Calculated formation energy and volume per atom for crystals of space group P6_3/mmc that contain nitrogen

Calculated formation energy and volume per atom for 17 crystals of space group P6_3/mmc that contain nitrogen are tabulated here. Method: SevenNet-0, program: SevenNet.

| crystal | formation energy (eV/atom) | volume per atom (Å³) |
|---|---|---|
| CrN | −0.558 | 8.13 |
| VMo2N | −0.186 | 12.47 |
| CrMoN2 | −0.428 | 9.32 |
| Mg3N2 | −0.713 | 12.89 |
| WN | −0.233 | 10.35 |
| WMo2N | −0.154 | 13.25 |
| MoN | −0.441 | 10.22 |
| MoSiN2 | −0.136 | 9.30 |
| VMo2N3 | −0.694 | 9.75 |
| CrMo2N | −0.175 | 12.17 |
| Re2N | 0.004 | 11.73 |
| LaN | −1.393 | 21.06 |
| ScN | −1.839 | 13.45 |
| TiMo2N | −0.397 | 13.14 |
| WMo2N3 | −0.405 | 10.25 |
| Ba3LiN | −0.315 | 41.26 |
| YN | −1.648 | 17.38 |

Of all entries, Ba3LiN has the largest volume per atom at 41.26 Å³, while CrN has the smallest at 8.13 Å³. This table shows no consistent relation between the formation energy and the volume per atom.